### Point defects in crystals that contain indium: calculated defect formation energy and gap between filled and empty levels

For 9 point defects in crystals that contain indium we calculated the defect formation energy and gap between filled and empty levels with r2SCAN, using VASP. The results are collected in the table below.

| crystal | crystal structure | defect | defect formation energy (eV) | gap between filled and empty levels (eV) |
|---|---|---|---|---|
| Ga2In2Te5S | Cm | S-on-Te antisite (next to 1 Ga and 2 In), cell of 30 atoms | -0.5 | 0.22 |
| Al2In5P5N2 | Imm2 | H interstitial, cell of 29 atoms | 1.7 | 0.00 |
| In7As5P2 | R3m | As-on-P antisite (site 2 of 2), cell of 42 atoms | -0.1 | 0.28 |
| GaInAsP | Pmm2 | As-on-P antisite, cell of 32 atoms | 0.0 | 0.70 |
| AlIn6Sb7 | R3 | Sb interstitial, cell of 43 atoms | 2.8 | 0.00 |
| Al6InSb7 | R3m | Sb vacancy (site 6 of 7), cell of 41 atoms | 3.9 | 0.00 |
| Ga2In4As3P3 | Cm | Ga-on-In antisite (site 4 of 4), cell of 36 atoms | -0.2 | 0.64 |
| In6As5P | Cm | In vacancy (site 3 of 6), cell of 35 atoms | 3.9 | 0.00 |
| Al2GaInO6 | R3 | Al-on-Ga antisite, cell of 40 atoms | -3.0 | 4.01 |

The 4 crystals that contain gallium have a mean gap between filled and empty levels of 1.39 eV. The others average 0.06 eV. The table shows an inverse tendency between defect formation energy and gap between filled and empty levels. A higher defect formation energy mostly comes with a smaller gap between filled and empty levels. A counterexample: the As-on-P antisite in GaInAsP (defect formation energy 0.0 eV, gap between filled and empty levels 0.70 eV) and the S-on-Te antisite in Ga2In2Te5S (defect formation energy -0.5 eV, gap between filled and empty levels 0.22 eV). The defect formation energy of the As-on-P antisite in GaInAsP is higher, yet its gap between filled and empty levels is larger.

Each defect is taken as neutral, and its energy is given for exchange of atoms with the pure elements.